Table of crystals of the CsCl type with density of states near the Fermi level and lattice parameter a

We calculate density of states near the Fermi level and lattice parameter a for 16 crystals of the CsCl type with vdW-DF-cx, running VASP, and list the results below. The column of mean atomic mass comes from the chemical formula alone.

```
crystal  mean atomic mass (u)  DOS within 0.2 eV of the Fermi level (states/eV per atom)  a (Å)
CaY                        64                                                      1.589   4.09
SnSb                      120                                                      0.595   3.77
MgAu                      111                                                      0.273   3.27
TiAg                       78                                                      0.985   3.24
NbMo                       94                                                      0.585   3.21
TaMo                      138                                                      0.594   3.20
NbRu                       97                                                      1.553   3.15
TaRu                      141                                                      1.495   3.15
FePt                      125                                                      1.400   3.02
GaRu                       85                                                      0.874   2.99
AlRh                       65                                                      0.265   2.98
NiMo                       77                                                      1.543   2.96
TiCo                       53                                                      1.154   2.94
RuSi                       65                                                      0.119   2.92
AlCo                       43                                                      0.409   2.83
FeNi                       57                                                      1.574   2.81
```

The density of states near the Fermi level does not follow the lattice parameter a in any clear way here.